Here are calculated values for 9 crystals with the zinc-blende structure, covering minimum direct gap, effective hole mass and effective electron mass, obtained with TASK using GPAW. The geometries used here come from an earlier relaxation with PBEsol. The mean atomic mass is included for reference and follows from the formula, not from any calculation.

<table>
<tr><th>crystal</th><th>minimum direct gap (eV)</th><th>hole mass (mₑ)</th><th>electron mass (mₑ)</th><th>mean atomic mass (u)</th></tr>
<tr><td>GaP</td><td>3.304</td><td>0.2</td><td>0.30</td><td>50.3</td></tr>
<tr><td>BeSe</td><td>6.410</td><td>0.4</td><td>0.33</td><td>44.0</td></tr>
<tr><td>BP</td><td>3.579</td><td>0.2</td><td>0.29</td><td>20.9</td></tr>
<tr><td>BeTe</td><td>4.713</td><td>0.3</td><td>0.34</td><td>68.3</td></tr>
<tr><td>GaSb</td><td>0.890</td><td>0.1</td><td>0.04</td><td>95.7</td></tr>
<tr><td>GaAs</td><td>1.632</td><td>0.2</td><td>0.08</td><td>72.3</td></tr>
<tr><td>AlP</td><td>4.786</td><td>0.4</td><td>0.31</td><td>29.0</td></tr>
<tr><td>AlAs</td><td>3.719</td><td>0.3</td><td>0.31</td><td>51.0</td></tr>
<tr><td>InP</td><td>1.850</td><td>0.2</td><td>0.12</td><td>72.9</td></tr>
</table>

There is a general tendency for the effective electron mass to be larger where the minimum direct gap is larger, with some exceptions. The trend breaks for BeSe relative to BeTe, where a larger minimum direct gap (6.410 eV rather than 4.713 eV) comes with an effective electron mass that is smaller, namely 0.33 mₑ rather than 0.34 mₑ. The series GaP 0.30 mₑ, GaAs 0.08 mₑ, GaSb 0.04 mₑ changes only one element, moving down a group, and the effective electron mass decreases each time. BeTe has the largest effective electron mass in the table at 0.34 mₑ, while GaSb has the smallest at 0.04 mₑ. The 3 crystals that contain gallium have a mean effective electron mass of 0.14 mₑ, against 0.28 mₑ for the rest.